Listed are 15 crystals that contain lanthanum and their formation energy, mean nearest-neighbour distance and density. The calculations used LDA and were carried out in VASP 6.6.1. The mean atomic mass is given for reference. It is derived from the formula, not computed.

```
crystal	formation energy (eV/atom)	mean nearest-neighbour distance (Å)	mean atomic mass (u)	density (g/cm³)
La2ScAlO6 (R-3)	-3.8473	2.0081	45	6.37
SrLa2HfO6 (P2_1/c)	-3.7435	2.1513	64	7.25
La2TiMnO6 (Fm-3m)	-3.3411	2.0485	48	7.17
La2HfPbO6 (P2_1/c)	-3.3199	2.1543	76	8.46
LaO2 (I4/mmm)	-2.8461	2.1027	57	7.34
La2TiBiO6 (P4/mmm)	-2.6816	2.1407	63	7.38
La2TaN3O (Immm)	-2.1130	2.1234	74	8.55
LaFeAsO (P4/nmm)	-2.0450	2.3094	71	7.27
La3ScGe3 (P-6m2)	-0.7052	2.9164	97	6.00
LaGe2 (P6/mmm)	-0.7009	2.7637	95	6.94
LaEuGe4 (P6/mmm)	-0.6645	2.7359	97	7.33
LaIn2 (P6_3/mmc)	-0.5707	3.0202	123	7.77
LaGe3 (Cu3Au type)	-0.5100	3.0790	89	7.18
La2ZnAlAg4 (R-3m)	-0.2116	2.7868	100	8.03
La3Sc (Cu3Au type)	0.0287	3.4857	115	6.40
```

In most pairs of crystals, the one with the larger mean nearest-neighbour distance also has the higher mean atomic mass. Compare LaGe3 with La2ZnAlAg4. With 3.0790 Å against 2.7868 Å, LaGe3 has the larger mean nearest-neighbour distance. Its mean atomic mass, however, is lower, at 89 u against 100 u. LDA typically underestimates volumes slightly. As a result, the densities are slightly higher than measured.